Ionisation energy and mean nearest-neighbour distance across sheets that contain hafnium

Ran 11 sheets that contain hafnium in GPAW 26.7.0 with PBE+D3(BJ). The table lists the resulting ionisation energy and mean nearest-neighbour distance.

```
crystal             form  ionisation energy (eV)  mean nearest-neighbour distance (Å)
HfSnSe4     single layer                   5.763                                2.692
ZrHfSe4         3 layers                   5.453                                2.673
Zr2HfSnSe8      2 layers                   5.640                                2.673
ZrHf3Se7S   single layer                   5.571                                2.642
Hf2Se3S     single layer                   5.562                                2.607
Hf2TiSe6    single layer                   5.251                                2.602
HfSeS           3 layers                   5.675                                2.586
Hf3SeS5         2 layers                   6.040                                2.551
Hf2TiS6     single layer                   6.143                                2.480
HfPt2S6     single layer                   6.156                                2.424
ZrHfN2Cl2   single layer                   6.667                                2.324
```

HfSnSe4 has the largest mean nearest-neighbour distance in the table, 2.692 Å. ZrHfN2Cl2 has the smallest, 2.324 Å. As mean nearest-neighbour distance goes up, ionisation energy mostly goes down. A few rows do not fit. HfSnSe4 is an exception with respect to Hf2TiSe6. Its mean nearest-neighbour distance is larger (2.692 Å against 2.602 Å), but its ionisation energy is higher (5.763 eV against 5.251 eV).